# Calculated density, volume per atom and formation energy of crystals of space group P-6m2

The values below are calculated, not measured. They give the density, volume per atom and formation energy of 7 crystals of space group P-6m2, from PBE+D3(BJ) runs in VASP. Note one point about the mean atomic mass. It is taken from the formula, not calculated.

```
crystal	mean atomic mass (u)	density (g/cm³)	volume per atom (Å³)	formation energy (eV/atom)
NbMnS4	46.01	4.485	17.04	-0.856
ScB2As3	48.56	4.947	16.30	0.110
HfTi2WS8	59.55	5.250	18.83	-1.197
ReW2MoS8	75.53	7.269	17.25	-0.814
TaAlSe4	87.30	6.946	20.87	-0.577
TaWAs2Cl2	97.59	8.822	18.37	-0.064
TaBi2SbBr2	146.75	9.503	25.64	-0.060
```

The mean atomic mass and the volume per atom tend to rise together. A higher mean atomic mass usually comes with a larger volume per atom. NbMnS4 and ScB2As3 are a counterexample. With 48.56 u against 46.01 u, ScB2As3 has the higher mean atomic mass. But its volume per atom is smaller: 16.30 Å³, against 17.04 Å³ for NbMnS4. The volume per atom ranges from 16.30 Å³ for ScB2As3 to 25.64 Å³ for TaBi2SbBr2. Group the crystals that contain tantalum. There are 3 of them, with a mean volume per atom of 21.63 Å³. The others average 17.36 Å³.